Calculated values of the substitution energy and maximum gap near the Fermi level are presented for 12 point defects in crystals that contain sulfur. The calculations were carried out with VASP at the PBE+D3(BJ) level.

| crystal | crystal structure | defect | substitution energy (eV) | max. gap near the Fermi level (eV) |
|---|---|---|---|---|
| HfS2 | CdI2 type | Sb-doped, +3% biaxial strain in the (0001) plane, cell of 27 atoms | 4.48 | 1.05 |
| SnS2 | P6_3mc | As-doped, cell of 24 atoms | 2.05 | 0.40 |
| WMoSe2S2 | P3m1 | P-doped, −1.5% biaxial strain in the (0001) plane, cell of 24 atoms | 1.74 | 0.46 |
| BiSCl | Pnma | P-doped, cell of 24 atoms | 2.44 | 1.52 |
| BiSBr | Pnma | Se-doped, cell of 24 atoms | 0.25 | 1.85 |
| MoSeS | P6_3mc | I-doped, +1.5% biaxial strain in the (0001) plane, cell of 24 atoms | 1.74 | 0.39 |
| Ga4Se3S | P3m1 | Sn-doped, cell of 32 atoms | 1.54 | 0.47 |
| W3MoSe3S5 | P3m1 | As-doped, cell of 36 atoms | 1.46 | 0.39 |
| Mo2Se3S | P3m1 | I-doped, cell of 36 atoms | 1.65 | 0.46 |
| Hg3TeS2 | C2 | As-doped, cell of 24 atoms | 1.15 | 0.46 |
| MoS2 | P6_3/mmc | I-doped, +1% biaxial strain in the (0001) plane, cell of 24 atoms | 1.87 | 0.41 |
| W4SeS7 | Cm | Cl-doped, cell of 24 atoms | 1.67 | 0.65 |

The data provide no clear evidence of a correlation between the maximum gap near the Fermi level and the substitution energy. The substitution energy is highest for Sb-doped HfS2, at 4.48 eV, and lowest for Se-doped BiSBr, at 0.25 eV.